Below are 6 point defects in crystals that contain aluminium. Their density of states near the Fermi level and defect formation energy come from calculations with r2SCAN in VASP.

```
crystal    crystal structure                                      defect  DOS within 0.4 eV of the Fermi level (states/eV per atom)  defect formation energy (eV)
Ti4Al2WC3                R3m  Ti vacancy (site 4 of 4), cell of 39 atoms                                                       0.37                          5.38
Ti4AlGeC2              P-6m2                Al vacancy, cell of 31 atoms                                                       0.49                          3.15
TiAlIr2               P4/mmm                Ir vacancy, cell of 31 atoms                                                       0.36                          2.09
Al2Au           antifluorite                Au vacancy, cell of 23 atoms                                                       0.30                          3.38
ThAl4C4                 I4/m                Al vacancy, cell of 26 atoms                                                       0.38                          6.27
Y2AlSi2                 Immm          Al-on-Y antisite, cell of 35 atoms                                                       0.39                          3.21
```

In the table, the defect formation energy ranges from 2.09 eV for the Ir vacancy in TiAlIr2 to 6.27 eV for the Al vacancy in ThAl4C4. So the Al vacancy in ThAl4C4 has the highest defect formation energy and the Ir vacancy in TiAlIr2 the lowest defect formation energy. There is no clear trend between defect formation energy and density of states near the Fermi level in this set of crystals. A similar defect formation energy does not mean a similar density of states near the Fermi level. The Al vacancy in Ti4AlGeC2 and the Al-on-Y antisite in Y2AlSi2 have 3.15 eV and 3.21 eV for defect formation energy. For density of states near the Fermi level they have 0.49 states/eV per atom and 0.39 states/eV per atom.